### A look at films with (010) faces through their density of states near the Fermi level, work function and mean nearest-neighbour distance

Here are 11 films with (010) faces, each with its density of states near the Fermi level, work function and mean nearest-neighbour distance as calculated by PBE. The calculations were run in CP2K.

\begin{tabular}{lrrrrr}
\hline
crystal & crystal structure & film & DOS within 0.2 eV of the Fermi level (states/eV per atom) & work function (eV) & mean nearest-neighbour distance (Å) \\
\hline
TiIrSi2(010) & P2\_1/m & 6.0 Å & 0.711 & 4.74 & 2.4280 \\
VCoSi(010) & Pnma & 8.8 Å & 1.234 & 4.73 & 2.2966 \\
W2Si3Ge(010) & Amm2 & 4.6 Å & 0.769 & 4.69 & 2.5758 \\
NiAs2(010) & Pnnm & 11.5 Å & 0.523 & 4.68 & 2.3542 \\
CrAs(010) & – & 7 Å, As at the surface & 0.594 & 4.61 & 2.4803 \\
TiVSi4(010) & Amm2 & 5.2 Å & 0.747 & 4.57 & 2.4734 \\
Al3Ni2Cu(010) & Cmmm & 12.3 Å & 0.375 & 4.49 & 2.4930 \\
NiPdSiGe(010) & Pmc2\_1 & 5.9 Å & 0.504 & 4.17 & 2.3762 \\
InPb2Bi3(010) & – & 13 Å, In at the surface & 0.494 & 4.03 & 3.3011 \\
PbBi(010) & – & 13 Å, Pb at the surface & 0.516 & 3.88 & 3.2412 \\
YNi(010) & Pnma & 6.2 Å & 0.690 & 3.44 & 2.6164 \\
\hline
\end{tabular}

Crystals with a larger mean nearest-neighbour distance tend to have a smaller work function. One exception is W2Si3Ge(010). Its mean nearest-neighbour distance of 2.5758 Å is larger than the 2.3762 Å of NiPdSiGe(010), but its work function, at 4.69 eV, is larger than that of NiPdSiGe(010), at 4.17 eV. The largest work function belongs to TiIrSi2(010) (4.74 eV), while YNi(010) has the smallest (3.44 eV).